I calculated the transverse speed of sound and density of 7 crystals that contain phosphorus with MACE-MPA-0 in MACE, and the table below lists the results.

| crystal | transverse speed of sound (km/s) | density (g/cm³) |
|---|---|---|
| TlAuP2 (R3m) | 1.152 | 7.81 |
| MgZnPI (Pmm2) | 1.848 | 3.59 |
| GaIn2Sb2P (Imm2) | 2.026 | 5.21 |
| InB3P4 (P-43m) | 3.358 | 3.81 |
| GaAlP2 (P3m1) | 3.726 | 3.15 |
| MgGeAsP (P-4) | 2.457 | 3.52 |
| Sr2Pd4SbAs2P (P4mm) | 1.889 | 7.25 |

Crystals with a higher density mostly have a lower transverse speed of sound, though not in every case. I note GaIn2Sb2P as an exception. Against MgZnPI, it has the higher density (5.21 g/cm³ against 3.59 g/cm³), while its transverse speed of sound is higher (2.026 km/s against 1.848 km/s). The density of TlAuP2, 7.81 g/cm³, is the highest density here, while that of GaAlP2, 3.15 g/cm³, is the lowest density. Not all of these crystals are known to be makeable. Calculations like these cannot settle that, and some exist only on paper.